Computed band gaps across crystals of three elements

This brief covers 13 crystals of three elements. Their band gaps were calculated with PBEsol+SOC, run in GPAW. Each structure had first been relaxed with LDA. The mean atomic mass is not a calculated result but follows from the formula.

| crystal | structure | mean atomic mass (u) | band gap (eV) |
|---|---|---|---|
| Al2CuRu | P4/mmm | 54.6 | 0.000 |
| ZnPtSi2 | P-3m1 | 79.2 | 0.000 |
| ZnPtSn2 | P-3m1 | 124.5 | 0.000 |
| BaCu3O4 | Cmmm | 49.0 | 0.000 |
| ZnPtSb2 | P-3m1 | 126.0 | 0.000 |
| ZnPtGe2 | P-3m1 | 101.4 | 0.000 |
| GaIn2N3 | P-3m1 | 56.9 | 0.573 |
| InAlN2 | P-6m2 | 42.5 | 0.797 |
| GaAlP2 | Pmc2_1 | 39.7 | 1.299 |
| AlInP2 | Pmc2_1 | 50.9 | 1.393 |
| ScAlN2 | P-6m2 | 25.0 | 1.617 |
| SrTiO3 | cubic perovskite | 36.7 | 1.889 |
| GaAlN2 | P-6m2 | 31.2 | 2.124 |

On the whole, the band gap falls as the mean atomic mass rises. For GaIn2N3 and BaCu3O4 the order is different: GaIn2N3 has the higher mean atomic mass (56.9 u versus 49.0 u), while its band gap (0.573 eV) is larger than that of BaCu3O4 (0.000 eV). Crystals that contain zinc (4 in the table) average 0.000 eV in band gap, and the rest 1.077 eV.